Listed here are 9 crystals of two elements and their effective electron mass and minimum direct gap, each value calculated by GPAW with r2SCAN+D3(BJ). Structures were relaxed beforehand with r2SCAN.

```
crystal         electron mass (mₑ)  minimum direct gap (eV)
K3Bi (Fm-3m)                  0.11                      0.8
K3Sb (Fm-3m)                  0.16                      1.3
K3P (Fm-3m)                   0.20                      1.5
Cu2S (Pn-3m)                  0.23                      1.7
Ag2S (Pn-3m)                  0.36                      1.9
Li2S (Pn-3m)                  0.42                      3.6
Li2S3 (Cmc2_1)                0.62                      2.3
Cs2S3 (Cmc2_1)                0.68                      1.7
BiCl3 (P6_3/m)                0.78                      3.6
```

The effective electron mass of BiCl3, 0.78 mₑ, is the largest in the table. That of K3Bi, 0.11 mₑ, is the smallest. Effective electron mass tends to be larger where minimum direct gap is larger. Li2S and Cs2S3 go against this: Li2S has the larger minimum direct gap (3.6 eV against 1.7 eV) but the smaller effective electron mass (0.42 mₑ against 0.68 mₑ). The 3 crystals that contain potassium have a mean effective electron mass of 0.16 mₑ, the rest 0.52 mₑ.